Below are 9 crystals of space group P3m1 that contain silver with their Young's modulus, mean nearest-neighbour distance, maximum zone-centre phonon frequency without LO shift and bulk modulus. All values were calculated with EAM in LAMMPS.

| crystal | Young's modulus (GPa) | mean nearest-neighbour distance (Å) | max. phonon at Γ, no LO shift (cm⁻¹) | bulk modulus (GPa) |
|---|---|---|---|---|
| Al3Cu4Ag3 | 85.55 | 2.69 | 278 | 111 |
| Ti2Cu3Ag | 88.63 | 2.68 | 272 | 106 |
| Ni3CuAg2 | 89.61 | 2.59 | 279 | 117 |
| Co3CuAg2 | 114.25 | 2.58 | 298 | 140 |
| Co5CuAg6 | 122.89 | 2.63 | 275 | 138 |
| Co5Ag6Au | 123.09 | 2.64 | 276 | 142 |
| Cu3AgPt2 | 123.53 | 2.59 | 255 | 145 |
| Co5Ni4Ag | 152.20 | 2.50 | 311 | 155 |
| Co10NiAg | 156.60 | 2.50 | 317 | 169 |

On the whole, crystals with a higher bulk modulus have a smaller mean nearest-neighbour distance, though not without exceptions. The trend breaks down for Co5Ag6Au and Ni3CuAg2. Although Co5Ag6Au has the higher bulk modulus of the two (142 GPa and 117 GPa), its mean nearest-neighbour distance is larger than that of Ni3CuAg2 (2.64 Å and 2.59 Å).